## Computed density, mean nearest-neighbour distance and Fermi velocity of selected crystals of two elements

The following values of the density, mean nearest-neighbour distance and Fermi velocity refer to 14 crystals of two elements and were obtained from BLYP calculations performed with Quantum ESPRESSO 7.5.

| crystal | structure | density (g/cm³) | mean nearest-neighbour distance (Å) | mean Fermi velocity (×10⁵ m/s) |
|---|---|---|---|---|
| HfN | rock salt | 13.21 | 2.2954 | 10.308 |
| HfRu | CsCl type | 13.10 | 2.8444 | 6.081 |
| TaC | P6_3/mmc | 11.78 | 2.1642 | 6.030 |
| MoB2 | P6/mmm | 7.11 | 1.9865 | 5.863 |
| ZrN | rock salt | 6.94 | 2.3261 | 9.621 |
| NbC | P6_3/mmc | 6.34 | 2.1670 | 5.556 |
| VN | rock salt | 5.95 | 2.0852 | 3.916 |
| AlNi | CsCl type | 5.70 | 2.5310 | 7.088 |
| TiN | rock salt | 5.18 | 2.1488 | 6.550 |
| VB2 | P6/mmm | 4.96 | 1.9343 | 4.436 |
| VC | P6_3/mmc | 4.77 | 2.0208 | 3.502 |
| TiC | rock salt | 4.73 | 2.1912 | 5.586 |
| TiH2 | fluorite | 3.70 | 1.9374 | 1.819 |
| AlC | P6_3/mmc | 2.68 | 2.0227 | 4.912 |

Taken as a whole, the data suggest that a higher Fermi velocity is usually accompanied by a larger mean nearest-neighbour distance. The tendency does not hold for HfN and HfRu. With a Fermi velocity of 10.308 ×10⁵ m/s, HfN exceeds HfRu (6.081 ×10⁵ m/s) in this respect, but its mean nearest-neighbour distance of 2.2954 Å is smaller than that of HfRu, which is 2.8444 Å. Another case of this kind concerns MoB2 and VN. The Fermi velocity of MoB2 is higher, at 5.863 ×10⁵ m/s as opposed to 3.916 ×10⁵ m/s, while its mean nearest-neighbour distance is smaller, with 1.9865 Å for MoB2 and 2.0852 Å for VN. The Fermi velocity ranges from 1.819 ×10⁵ m/s for TiH2 to 10.308 ×10⁵ m/s for HfN. A mean Fermi velocity of 7.599 ×10⁵ m/s is found for the 4 entries that contain nitrogen, compared with 5.087 ×10⁵ m/s for the rest of the table. The Fermi velocity hardly distinguishes HfRu (6.081 ×10⁵ m/s) from TaC (6.030 ×10⁵ m/s), whereas the mean nearest-neighbour distance does, being 2.8444 Å for the former and 2.1642 Å for the latter.